# Calculated band gaps for crystals of three elements

None of the numbers in this table were measured. They are the band gaps of 10 crystals of three elements, computed with PBEsol+D3 in GPAW. The crystal structures used here had been relaxed beforehand with a different method, PBEsol. The mean atomic mass in the table is not a result of the calculations. It follows directly from the chemical formula.

| crystal | structure | mean atomic mass (u) | band gap (eV) |
|---|---|---|---|
| Al5GaN6 | P31m | 24.1 | 3.74 |
| Al2GaN3 | P3m1 | 27.6 | 2.98 |
| Ga3AsP2 | P3m1 | 57.7 | 1.24 |
| K4BeP2 | R-3m | 32.5 | 1.17 |
| MgGeAs2 | Pna2_1 | 61.7 | 0.79 |
| Sn4Se3S5 | Cm | 72.7 | 0.45 |
| AlIn5N6 | Cm | 57.1 | 0.15 |
| CaCuBi | half-Heusler | 104.2 | 0.00 |
| CuInS2 | I-42d | 60.6 | 0.00 |
| CdSnSb2 | I-42d | 118.7 | 0.00 |

- On the whole, the band gap and the mean atomic mass move in opposite directions: where the band gap is larger, the mean atomic mass is usually lower.
- One exception is MgGeAs2. Its band gap of 0.79 eV is larger than the 0.15 eV of AlIn5N6, but its mean atomic mass, at 61.7 u, is higher than that of AlIn5N6, at 57.1 u.
- Of the crystals in the table, 3 contain gallium. Their mean band gap is 2.65 eV, against 0.37 eV for the others.